**Worked example: ionisation energy, electron affinity and minimum direct gap of films with (0001) faces**

The table below lists the ionisation energy, electron affinity and minimum direct gap of 6 films with (0001) faces, all calculated with r2SCAN in VASP. Before these calculations, the structures were relaxed with a different method, PBE.

```
crystal,crystal structure,film,ionisation energy (eV),electron affinity (eV),minimum direct gap (eV)
Ge3N4(0001),P6_3/m,6.2 Å,6.449,5.055,1.39
Ge15P2N18(0001),–,"8 Å, P at the surface",5.998,4.732,1.27
Ge15Sb2N18(0001),–,"8 Å, Sb at the surface",5.350,4.468,0.89
Ge(0001),P6_3/mmc,"6.7 Å, H-capped",4.790,3.919,0.87
K3P(0001),P6_3/mmc,10.1 Å,2.059,1.551,0.60
GeSn(0001),R-3m,"7.2 Å, H-capped",4.787,4.543,0.24
```

The largest minimum direct gap in the table is that of Ge3N4(0001), at 1.39 eV. At the other end stands GeSn(0001), with 0.24 eV. If we order the crystals by minimum direct gap, the ionisation energy mostly increases along the list as well. Not every pair follows this. Although K3P(0001) has a larger minimum direct gap than GeSn(0001) (0.60 eV against 0.24 eV), its ionisation energy is lower (2.059 eV against 4.787 eV). If we separate the 3 crystals that contain nitrogen from the rest, the mean minimum direct gap is 1.18 eV for the first group and 0.57 eV for the second.